### Elastic constant C44, minimum optical phonon frequency and transverse speed of sound for a set of crystals of three elements

For 16 crystals of three elements, the elastic constant C44, minimum optical phonon frequency and transverse speed of sound were calculated with LDA, using VASP, and are collected in the table that follows.

| crystal | C44 (GPa) | min. optical phonon at Γ (cm⁻¹) | transverse speed of sound (km/s) |
|---|---|---|---|
| Cs2ICl (R-3m) | 12.90 | 52.9 | 1.3 |
| Si2Pb3C (I-4m2) | 34.64 | 34.5 | 1.9 |
| NaPF4 (R-3m) | 36.96 | −319.3 | 2.1 |
| Zn2TeSe (P3m1) | 22.07 | 42.3 | 2.2 |
| InAlSb2 (P-4m2) | 33.09 | 48.0 | 2.2 |
| Ti2MnCr (Heusler) | 21.80 | 192.2 | 2.3 |
| Ca2AsI (R-3m) | 23.37 | 69.6 | 2.4 |
| NaSbF4 (R-3m) | 26.75 | −85.7 | 2.5 |
| TiNbRu2 (Heusler) | 85.32 | 180.8 | 2.7 |
| Al2SbAs (P3m1) | 26.10 | 40.4 | 2.8 |
| Li5Br2Cl3 (R-3m) | 24.61 | 51.7 | 2.9 |
| SrCaS2 (R-3m) | 51.25 | 137.3 | 3.5 |
| ScInN2 (P4/mmm) | 132.90 | 151.8 | 4.4 |
| GaAlN2 (P3m1) | 100.93 | 184.0 | 4.9 |
| Si3SnC4 (P-43m) | 195.98 | 221.4 | 5.8 |
| MgBe2N2 (P-3m1) | 173.91 | 336.8 | 7.6 |

The highest transverse speed of sound in the table belongs to MgBe2N2 (7.6 km/s), the lowest to Cs2ICl (1.3 km/s). A higher transverse speed of sound is generally accompanied by a higher elastic constant C44 in this table.

The tendency does not hold in every case. Compare Ca2AsI and Si2Pb3C: the former has the higher transverse speed of sound (2.4 km/s against 1.9 km/s), but its elastic constant C44 is lower (23.37 GPa against 34.64 GPa). If we separate the 3 crystals that contain nitrogen from the rest, we find a mean transverse speed of sound of 5.6 km/s for them and of 2.7 km/s for the others.

The phonon frequencies in the table include negative values. These correspond to imaginary frequencies, so the structure cannot be regarded as stable in this form.